Computed values for films that contain copper: mean nearest-neighbour distance and density of states near the Fermi level

The table below lists the calculated mean nearest-neighbour distance and density of states near the Fermi level of 10 films that contain copper, obtained with PBEsol in GPAW 26.7.0.

| crystal | crystal structure | film | mean nearest-neighbour distance (Å) | DOS within 0.2 eV of the Fermi level (states/eV per atom) |
|---|---|---|---|---|
| Cu3Sn(0001) | P6_3/mmc | 6.4 Å | 2.625 | 0.39 |
| LaCu2Ge2(100) | I4/mmm | 8.4 Å | 2.550 | 0.50 |
| TiAl3Cu(11-20) | P3m1 | 6.2 Å | 2.541 | 0.78 |
| CuPd(10-10) | – | 9 Å, Cu at the surface | 2.528 | 0.79 |
| Cu3Au2(111) | – | 10 Å, Au at the surface | 2.514 | 0.29 |
| Al2CuAu(100) | P2_1/m | 18.6 Å | 2.506 | 0.25 |
| SrNiCuAs2(100) | I-4m2 | 6.2 Å | 2.495 | 0.56 |
| Ni2Cu3(111) | – | 10 Å, Ni at the surface | 2.480 | 1.00 |
| TiAlCoCu(110) | P4mm | 7.9 Å | 2.432 | 0.72 |
| ZnCuS2(11-20) | P3m1 | 3.7 Å | 2.167 | 0.53 |

Within this table, the density of states near the Fermi level and the mean nearest-neighbour distance show no clear relation to each other. At one end of the range sits Cu3Sn(0001), with a mean nearest-neighbour distance of 2.625 Å. At the other end is ZnCuS2(11-20), with 2.167 Å.